The effective electron mass and minimum direct gap in this table belong to 13 crystals that contain oxygen and result from calculations with GLLB-SC in GPAW. You start from structures that were already relaxed with r2SCAN+D3(BJ). The formula alone fixes the mean atomic mass, so this column does not come from the calculations.

| crystal | mean atomic mass (u) | electron mass (mₑ) | minimum direct gap (eV) |
|---|---|---|---|
| H2O (P4_2nm) | 6 | 0.5 | 9.9 |
| ScHO2 (Cmc2_1) | 19 | 1.8 | 7.7 |
| H2SeO3 (P1) | 21 | 1.2 | 7.3 |
| AsPO4 (Pnma) | 28 | 1.3 | 7.7 |
| AgCNO (P2_1/m) | 37 | 1.5 | 5.0 |
| As2O3 (Fd-3m) | 40 | 1.6 | 6.6 |
| SnO2 (P6_3mc) | 50 | 0.3 | 4.1 |
| Sb2O3 (Fd-3m) | 58 | 0.6 | 5.2 |
| ZnSn3O4 (I4mm) | 61 | 0.4 | 2.9 |
| ZnSn5O6 (Pmm2) | 63 | 0.4 | 1.8 |
| PtO2 (CdI2 type) | 76 | 1.0 | 3.0 |
| BaO (P4/nmm) | 77 | 0.7 | 6.7 |
| PbO (P4/nmm) | 112 | 0.4 | 3.7 |

Of all entries, H2O shows the largest minimum direct gap (9.9 eV) and ZnSn5O6 the smallest (1.8 eV). In general, a larger minimum direct gap goes with a lower mean atomic mass in this table. BaO does not fit this tendency: its minimum direct gap is larger than that of SnO2 (6.7 eV against 4.1 eV), yet its mean atomic mass is higher, 77 u against 50 u. The mean minimum direct gap is 8.3 eV for the 3 crystals that contain hydrogen and 4.7 eV for the rest.